**Crystals that contain germanium: minimum direct gaps**

This table holds calculated minimum direct gaps for 10 crystals that contain germanium. The method is PW91, and the program is GPAW 26.7.0. All structures were first relaxed with PBE. The calculations here then started from them. The mean atomic mass is not a calculated result. It follows from the formula.

| crystal | structure | minimum direct gap (eV) | mean atomic mass (u) |
|---|---|---|---|
| Zr2SiGeO8 | I-4 | 4.13 | 34.3 |
| Si3GeO8 | Cmmm | 3.55 | 23.7 |
| Si3Ge3N8 | Pm | 3.12 | 29.6 |
| GeSnO4 | Cc | 2.80 | 42.6 |
| Ga2Ge2O7 | C2/c | 2.49 | 36.1 |
| SiGeSn2O8 | R3m | 2.05 | 38.8 |
| TiGeO4 | P-4m2 | 1.95 | 30.7 |
| ZnGeN2 | Pna2_1 | 1.71 | 41.5 |
| GeSn3O8 | Cmmm | 0.59 | 46.4 |
| SiGe3 | Cm | 0.34 | 61.5 |

The minimum direct gap ranges from 0.34 eV for SiGe3 up to 4.13 eV for Zr2SiGeO8. Crystals with a larger minimum direct gap mostly have a lower mean atomic mass. Compare GeSnO4 and TiGeO4. The minimum direct gap of GeSnO4 is larger, 2.80 eV against 1.95 eV, but its mean atomic mass is higher: 42.6 u against 30.7 u.